**Calculated outward shift of the neighbours, defect formation energy and maximum shift of a host atom of aluminium vacancies**

The table below lists the outward shift of the neighbours, defect formation energy and maximum shift of a host atom of 6 aluminium vacancies. All values were calculated with MACE-MPA-0+D3(BJ) in MACE.

| crystal | crystal structure | defect | mean outward shift of neighbours (Å) | defect formation energy (eV) | max. shift of a host atom (Å) |
|---|---|---|---|---|---|
| Al2BAs3 | P3m1 | Al vacancy (site 2 of 2), cell of 23 atoms | −0.321 | 2.248 | 0.37 |
| Al5InSb6 | C222 | Al vacancy (site 2 of 3), cell of 23 atoms | −0.287 | 1.497 | 0.33 |
| AlGa3Sb4 | Amm2 | Al vacancy, cell of 31 atoms | −0.311 | 1.365 | 0.32 |
| ScAl2GaO6 | Cm | Al vacancy (site 2 of 2), cell of 29 atoms | 0.113 | 12.605 | 0.29 |
| GaAlAs2 | P-4m2 | Al vacancy, cell of 31 atoms | −0.276 | 2.992 | 0.28 |
| Ga3AlAs4 | P3m1 | Al vacancy, cell of 31 atoms | −0.243 | 3.353 | 0.26 |

There is a general tendency for the maximum shift of a host atom to be smaller where the outward shift of the neighbours is larger. The tendency does not hold for every pair. Compare the Al vacancy in Al5InSb6 and the Al vacancy in AlGa3Sb4: the Al vacancy in Al5InSb6 has the larger outward shift of the neighbours (−0.287 Å against −0.311 Å), while its maximum shift of a host atom is larger (0.33 Å against 0.32 Å). The maximum shift of a host atom ranges from 0.26 Å for the Al vacancy in Ga3AlAs4 to 0.37 Å for the Al vacancy in Al2BAs3. Each defect is neutral, and its energy is taken relative to the pure elements, with which atoms are exchanged.